# Calculated defect formation energy and maximum shift of a host atom for a set of point defects in crystals that contain cadmium

For 12 point defects in crystals that contain cadmium, the defect formation energy and maximum shift of a host atom were computed with PET-OMat-S+D3(BJ) in UPET 0.3.1. The table shows them.

| crystal | crystal structure | defect | defect formation energy (eV) | max. shift of a host atom (Å) |
|---|---|---|---|---|
| Cd5HgS6 | Cm | S vacancy (site 3 of 6), cell of 23 atoms | 2.78 | 0.63 |
| CdTe | wurtzite | Cd-on-Te antisite, cell of 36 atoms | 3.65 | 0.09 |
| Zn4Cd2Te3S3 | Cm | Cd vacancy (next to 2 S and 2 Te), cell of 35 atoms | 1.84 | 1.00 |
| MgZn2CdS4 | P3m1 | Cd vacancy, cell of 31 atoms | 3.57 | 0.20 |
| MnCdS2 | R3m | Mn vacancy, cell of 27 atoms | 2.11 | 0.23 |
| CsCdF3 | cubic perovskite | Cs vacancy, cell of 39 atoms | 5.73 | 0.10 |
| AlInCdO4 | Imma | Al vacancy, cell of 27 atoms | 11.32 | 0.38 |
| ZnCdTeSe | R3m | Se-on-Te antisite, cell of 28 atoms | -0.38 | 0.13 |
| Cd6SeS5 | Cm | Cd vacancy (site 4 of 6), cell of 23 atoms | 3.66 | 0.38 |
| In2CdTe4 | I-4 | Cd interstitial, cell of 36 atoms | 0.42 | 0.42 |
| Zn3CdTe2SeS | Cm | Se-on-Cd antisite, cell of 32 atoms | 2.03 | 0.32 |
| ZnCd3S4 | P3m1 | Zn interstitial, −2.4% biaxial strain in the (0001) plane, cell of 33 atoms | 2.30 | 0.23 |

Across these crystals, the maximum shift of a host atom says little about the defect formation energy. The Al vacancy in AlInCdO4 has the highest defect formation energy in the table (11.32 eV). The lowest defect formation energy belongs to the Se-on-Te antisite in ZnCdTeSe (-0.38 eV). Each defect is neutral, and its energy is taken relative to the pure elements with which atoms are exchanged.